The table lists the density, formation energy and mean nearest-neighbour distance of 16 crystals of space group P-6m2, calculated with PBEsol in Quantum ESPRESSO.

\begin{tabular}{lrrr}
\hline
crystal & density (g/cm³) & formation energy (eV/atom) & mean nearest-neighbour distance (Å) \\
\hline
IrRu3 & 15.3 & -0.03 & 2.629 \\
TiAlMoC & 5.8 & -0.56 & 2.265 \\
TaNbCo6 & 11.3 & -0.22 & 2.448 \\
Hf2SO & 11.9 & -1.91 & 2.413 \\
ScAlCu2O4 & 4.9 & -2.21 & 1.878 \\
Sc3Hf & 5.7 & 0.01 & 3.121 \\
Hf3MoN4 & 13.0 & -1.46 & 2.211 \\
CaYMg4 & 2.4 & -0.10 & 3.169 \\
CoRu3 & 11.9 & 0.11 & 2.559 \\
TiCo6Mo & 9.4 & -0.18 & 2.435 \\
Sc2ZnGeN4 & 4.9 & -0.75 & 2.031 \\
Ti2SiPb & 7.1 & -0.21 & 2.617 \\
ZrTa2N3 & 12.4 & -1.24 & 2.224 \\
ZrTiWC & 9.6 & -0.23 & 2.345 \\
RhRu3 & 12.6 & 0.00 & 2.621 \\
Sc3InN4 & 4.7 & -1.44 & 2.137 \\
\hline
\end{tabular}

Mean nearest-neighbour distance and formation energy broadly go together in this set, with a larger mean nearest-neighbour distance usually matched by a higher formation energy. The tendency does not hold for Hf2SO compared with Sc2ZnGeN4. Although the mean nearest-neighbour distance of Hf2SO is larger, 2.413 Å as opposed to 2.031 Å, its formation energy of -1.91 eV/atom is lower than the -0.75 eV/atom of Sc2ZnGeN4. The comparison of CaYMg4 with CoRu3 yields a further exception. Of the two, CaYMg4 has the larger mean nearest-neighbour distance, 3.169 Å as opposed to 2.559 Å. Its formation energy, however, is lower: -0.10 eV/atom for CaYMg4 against 0.11 eV/atom for CoRu3. Along CoRu3 2.559 Å, RhRu3 2.621 Å, IrRu3 2.629 Å, the mean nearest-neighbour distance rises consistently as the varying element descends its group. Among the crystals listed, CaYMg4 has the largest mean nearest-neighbour distance (3.169 Å) and ScAlCu2O4 the smallest (1.878 Å). Although their mean nearest-neighbour distance is almost equal, at 2.448 Å for TaNbCo6 and 2.413 Å for Hf2SO, the two differ markedly in formation energy: -0.22 eV/atom against -1.91 eV/atom.